# Calculated formation energies of crystals that contain gallium

This table gives calculated values of formation energies for 9 crystals that contain gallium. The calculations were done with PBE in ABINIT. The mean atomic mass is fixed by the formula alone, so it does not depend on the calculations.

\begin{tabular}{lrrr}
\hline
crystal & structure & mean atomic mass (u) & formation energy (eV/atom) \\
\hline
AlGaBiAs & Pmm2 & 95.15 & -0.13 \\
AlGaInAs3 & P3m1 & 72.72 & -0.33 \\
AlGaIn2As2N2 & Pm & 63.03 & -0.16 \\
GaIn3N4 & Pm & 58.78 & 0.00 \\
GaInN2 & Cm & 53.14 & -0.14 \\
ScAlGaN3 & P3m1 & 30.61 & -1.00 \\
Al2GaB3P3N3 & P31m & 24.25 & -0.64 \\
ScAl2GaB2N6 & Cm & 22.86 & -0.89 \\
Al3GaB2N6 & Cm & 21.36 & -0.83 \\
\hline
\end{tabular}

Of the crystals in the table, GaIn3N4 has the highest formation energy, at 0.00 eV/atom, and ScAlGaN3 has the lowest, at -1.00 eV/atom. Broadly speaking, where the mean atomic mass is higher, the formation energy is higher as well.

Compare AlGaInAs3 with GaIn3N4. Although AlGaInAs3 has the higher mean atomic mass of the two (72.72 u and 58.78 u), its formation energy of -0.33 eV/atom is lower than the 0.00 eV/atom of GaIn3N4. We see this again for ScAlGaN3 and Al3GaB2N6. Here ScAlGaN3 has the higher mean atomic mass, 30.61 u compared with 21.36 u for Al3GaB2N6. Even so, its formation energy is lower, at -1.00 eV/atom as opposed to -0.83 eV/atom. The mean formation energy is -0.16 eV/atom for the 4 crystals that contain indium, and -0.70 eV/atom for those that do not.